Using PBEsol in the unnamed plane-wave code, we calculated the elastic constant C33, basal-plane lattice thermal conductivity at 300 K and density of 8 crystals that contain copper, and the results are collected in the table below.

| crystal | C33 (GPa) | basal-plane lattice thermal conductivity at 300 K (W/(m K)) | density (g/cm³) |
|---|---|---|---|
| CuGeAsS (R3m) | 157.95 | 18.71 | 5.12 |
| CuInS2 (P-4m2) | 97.31 | 14.07 | 4.85 |
| GaCuHg2S4 (I-4) | 87.29 | 1.80 | 6.40 |
| Cu2AgPSe4 (I-42m) | 79.85 | 0.90 | 5.70 |
| ZnCu2GeTe4 (I-42m) | 75.92 | 11.02 | 6.05 |
| GaCuHg2Se4 (I-4) | 73.58 | 1.64 | 7.10 |
| In2CuAsTe2 (I-4m2) | 71.90 | 9.77 | 5.92 |
| Cu2HgGeTe4 (I-42m) | 69.24 | 3.54 | 6.76 |

A higher elastic constant C33 tends to go with a lower density in this table. One pair that breaks the pattern is GaCuHg2S4 and In2CuAsTe2. Although GaCuHg2S4 has a higher elastic constant C33 (87.29 GPa, compared with 71.90 GPa for In2CuAsTe2), its density is higher (6.40 g/cm³, compared with 5.92 g/cm³).

Of all the crystals here, CuGeAsS has the highest elastic constant C33, at 157.95 GPa, and Cu2HgGeTe4 the lowest elastic constant C33, at 69.24 GPa. Among the 3 crystals that contain sulfur, the mean elastic constant C33 comes to 114.18 GPa, whereas the other crystals average 74.10 GPa.